Table of density, band gap and mean nearest-neighbour distance: crystals that contain chlorine

Listed here are the density, band gap and mean nearest-neighbour distance of 11 crystals that contain chlorine, as obtained from r2SCAN calculations run in VASP. The mean atomic mass is given by the formula of each crystal and was not computed.

| crystal | density (g/cm³) | band gap (eV) | mean atomic mass (u) | mean nearest-neighbour distance (Å) |
|---|---|---|---|---|
| Ca2NCl (R-3m) | 2.8 | 2.70 | 32 | 2.5690 |
| Li5Cl2F3 (R-3m) | 2.4 | 5.58 | 16 | 2.1954 |
| Li2BrCl (R-3m) | 2.9 | 6.04 | 32 | 2.6197 |
| Li2PtCl6 (Fm-3m) | 3.3 | 1.88 | 47 | 2.5470 |
| Rb2Au2I3Cl3 (P1) | 4.8 | 0.43 | 105 | 2.6324 |
| Cs2Sr2BrCl5 (I4/mmm) | 3.1 | 5.41 | 70 | 3.0836 |
| NaCuCl2 (R-3m) | 3.5 | 2.04 | 39 | 2.6176 |
| CsClO3 (Pnma) | 3.3 | 6.15 | 43 | 1.8198 |
| Tl2PdCl4 (P4/mmm) | 5.1 | 1.15 | 94 | 2.5962 |
| K2WBr5Cl (I4mm) | 4.2 | 0.00 | 77 | 2.7316 |
| CsSr2AsCl2 (P-6m2) | 3.6 | 0.71 | 76 | 3.2094 |

As a rule, the band gap is smaller where the mean atomic mass is higher, though the rule is not strict. The tendency does not hold for CsClO3 and Ca2NCl. With 43 u against 32 u, CsClO3 has the higher mean atomic mass, but with 6.15 eV against 2.70 eV, its band gap is larger. The largest band gap in the table belongs to CsClO3, at 6.15 eV. The smallest belongs to K2WBr5Cl, at 0.00 eV. A word of caution: some of the crystals listed here exist only on paper, and calculations of this kind do not show whether all of them can be made.